### The band gaps of crystals of space group C2

For 15 crystals of space group C2, the band gaps were calculated with LDA using Quantum ESPRESSO, and the results are collected in the following table. Unlike the other columns, the mean atomic mass is not calculated but is fixed by the chemical formula.

```
crystal        mean atomic mass (u)  band gap (eV)
Au4S3O3                       93.21          0.232
In3As2P                       87.55          0.000
Mo4As3P                       79.94          0.000
TaNb2CN2                      67.80          0.000
HfTiSi3Ge                     63.87          0.000
TaGaO4                        52.44          3.327
HfSiO4                        45.10          4.764
HfSi2Ge3N8                    40.33          1.928
Li2TaNbO6                     38.37          3.666
LaYSi2O7                      36.00          4.736
SnSiO4                        35.13          3.118
LaY2ScSi4O14                  31.73          4.700
SiGeO4                        27.45          4.381
Ca2MgCdSi4O12                 26.06          4.257
Si2CO6                        18.24          6.288
```

In general, the band gap is smaller where the mean atomic mass is higher, with some exceptions. Not every pair follows this rule. With 45.10 u against 35.13 u, HfSiO4 has a higher mean atomic mass than SnSiO4, but its band gap is larger: 4.764 eV compared with 3.118 eV.